The formation energy and net spin moment per atom of crystals that contain platinum

The formation energy and net spin moment per atom of 14 crystals that contain platinum were calculated with PBE in VASP and are gathered in the table that follows. Do not count the mean atomic mass among the results. You can work it out from the formula.

| crystal | structure | mean atomic mass (u) | formation energy (eV/atom) | net moment per atom (μB) |
|---|---|---|---|---|
| Mn3Fe2Pt3 | P-4m2 | 107.72 | -0.100 | 2.2 |
| Fe6Co4NiPt | C2/m | 68.71 | -0.024 | 2.1 |
| Fe3NiPt | P2/m | 84.26 | -0.048 | 1.8 |
| MnFe4Ni3Pt2 | Pm | 84.46 | -0.115 | 1.7 |
| Fe4Ni3PdPt4 | P1 | 107.18 | -0.138 | 1.3 |
| Fe2CoPt3Rh2 | Pmm2 | 120.21 | -0.140 | 1.2 |
| Fe8Pt4SiSn4 | I4/m | 101.77 | -0.116 | 1.1 |
| Fe3Pt3Sb2As | P-6 | 119.02 | 0.089 | 0.9 |
| Ni12PdPt2 | C2/m | 80.06 | 0.039 | 0.6 |
| V3PtB3 | Cmcm | 54.33 | -0.624 | 0.0 |
| FePt3 | P4/mmm | 160.27 | -0.212 | 0.0 |
| FePtGe2 | P2_1 | 99.05 | -0.142 | 0.0 |
| LuCo3Pt2Sb | R-3m | 123.38 | -0.451 | 0.0 |
| ZrHfNi3Pt3 | P6_3/mmc | 128.88 | -0.792 | 0.0 |

Compare Fe2CoPt3Rh2 and FePtGe2. Their formation energy is nearly the same: -0.140 eV/atom and -0.142 eV/atom. Their net spin moment per atom is clearly not: 1.2 μB and 0.0 μB. A rough rule holds in this set. A higher formation energy tends to come with a larger net spin moment per atom. Treat it as a tendency only. Not every pair follows the trend. For Fe3Pt3Sb2As the formation energy is 0.089 eV/atom and the net spin moment per atom is 0.9 μB. For Mn3Fe2Pt3 they are -0.100 eV/atom and 2.2 μB. So Fe3Pt3Sb2As has the higher formation energy, but its net spin moment per atom is smaller. Split the table in two. The 10 crystals that contain iron have a mean net spin moment per atom of 1.2 μB. The others have a mean of 0.1 μB.